The table below lists the surface energy and mean nearest-neighbour distance of 9 films that contain palladium, all calculated with PET-MAD-S 1.6 in UPET.

| crystal | crystal structure | film | surface energy (J/m²) | mean nearest-neighbour distance (Å) |
|---|---|---|---|---|
| PdPtSi2(010) | Pmc2_1 | 18.0 Å | 2.03 | 2.412 |
| PdPtGe2(100) | Pmn2_1 | 5.5 Å | 1.25 | 2.478 |
| Al2Pd(311) | antifluorite | 8.9 Å | 1.69 | 2.483 |
| PdPtTe2(11-20) | R3m | 4.0 Å | 0.57 | 2.554 |
| SrPd2As2(100) | I4/mmm | 8.9 Å | 0.83 | 2.620 |
| YAlPd(10-10) | P-62m | 12.4 Å | 1.50 | 2.731 |
| PdTe(10-10) | NiAs type | 14.4 Å | 0.42 | 2.775 |
| PdPb4(110) | Ccce | 8.8 Å | 0.52 | 2.776 |
| PdSn2Pb2(100) | P2/c | 18.1 Å | 0.32 | 2.826 |

Of all the entries, PdPtSi2(010) has the highest surface energy, at 2.03 J/m², and PdSn2Pb2(100) has the lowest, at 0.32 J/m². Crystals with a larger mean nearest-neighbour distance tend to have a lower surface energy, though this is a tendency and not a strict rule. For YAlPd(10-10) and PdPtTe2(11-20) the rule breaks down. The mean nearest-neighbour distance is 2.731 Å for YAlPd(10-10) and 2.554 Å for PdPtTe2(11-20), while the surface energy is 1.50 J/m² for YAlPd(10-10) and 0.57 J/m² for PdPtTe2(11-20), so the surface energy of YAlPd(10-10) is higher.